A table of computed lattice parameter a and bulk modulus for crystals of space group Pa-3

Computed values of the lattice parameter a and bulk modulus are given for 8 crystals of space group Pa-3. We used SevenNet-0 within SevenNet 0.13.0.

| crystal | a (Å) | bulk modulus (GPa) |
|---|---|---|
| IrO2 | 4.93 | 276.94 |
| RuO2 | 4.90 | 272.06 |
| TiO2 | 4.88 | 233.06 |
| PtAs2 | 6.06 | 133.31 |
| NiAs2 | 5.79 | 113.24 |
| PdAs2 | 6.10 | 111.87 |
| PdSe2 | 6.24 | 72.81 |
| PdTe2 | 6.69 | 69.77 |

At 276.94 GPa, IrO2 shows the highest bulk modulus of the set. PdTe2 shows the lowest, with 69.77 GPa. In most cases, the crystals with a higher bulk modulus have a smaller lattice parameter a. Compare IrO2 with TiO2. The bulk modulus is higher for IrO2 (276.94 GPa against 233.06 GPa). The lattice parameter a is larger for IrO2 (4.93 Å against 4.88 Å). Averaged over the 3 crystals that contain oxygen, the bulk modulus is 260.69 GPa. The other crystals give a mean of 100.20 GPa. The series NiAs2 113.24 GPa, PdAs2 111.87 GPa, PtAs2 133.31 GPa replaces one element by its heavier group neighbours. The bulk modulus rises at some steps and falls at others.